**A table of bulk modulus, shear modulus and volume per atom for crystals that contain titanium**

Using SevenNet 0.13.0 with SevenNet-l3i5, we obtained the bulk modulus, shear modulus and volume per atom of 11 crystals that contain titanium, listed below.

```
crystal     structure  bulk modulus (GPa)  shear modulus (GPa)  volume per atom (Å³)
Li4TiS3O       Cmc2_1                  38                15.85                16.936
Ti3Ni2          P-3m1                 105                23.95                15.611
Ti7NiSi8           Cm                 145                62.35                14.690
Ba3TiNb2O9      P-3m1                 154                79.19                13.957
TiNbSiC           R3m                 157                68.80                13.530
Ti2TaVO8           P1                 185                72.30                11.171
Ti2NbVO8         Cmm2                 196                76.17                11.176
TiSiO4         I4_1md                 232               120.35                 9.341
Hf3Ti5N8       P4/mmm                 269               133.02                10.502
TiTaV2C4         P2/m                 292               161.64                 9.881
TiTaWC3          Imm2                 308               132.40                10.689
```

As a general tendency, the bulk modulus is lower in crystals whose volume per atom is larger. TiTaWC3 and TiSiO4 go against this trend: TiTaWC3 has the larger volume per atom of the two (10.689 Å³ against 9.341 Å³), yet its bulk modulus is higher (308 GPa against 232 GPa). Among these crystals, Li4TiS3O has the largest volume per atom (16.936 Å³) and TiSiO4 the smallest (9.341 Å³).